The table lists the maximum zone-centre phonon frequency without LO shift, volume per atom, Young's modulus and elastic constant C44 of 6 crystals of two elements, calculated with MS2 in VASP.

| crystal | structure | max. phonon at Γ, no LO shift (cm⁻¹) | volume per atom (Å³) | Young's modulus (GPa) | C44 (GPa) |
|---|---|---|---|---|---|
| TaC | rock salt | 559 | 11.000 | 558.1 | 182 |
| GaN | wurtzite | 682 | 11.183 | 284.6 | 117 |
| InN | rock salt | 269 | 12.493 | 245.6 | 116 |
| SiPb | zinc blende | 296 | 30.181 | 67.2 | 33 |
| InAs | zinc blende | 208 | 28.371 | 60.2 | 28 |
| InSb | zinc blende | 172 | 34.704 | 48.3 | 23 |

The Young's modulus is highest for TaC (558.1 GPa) and lowest for InSb (48.3 GPa). Sorted by elastic constant C44, the crystals stand in exactly the same order as sorted by Young's modulus.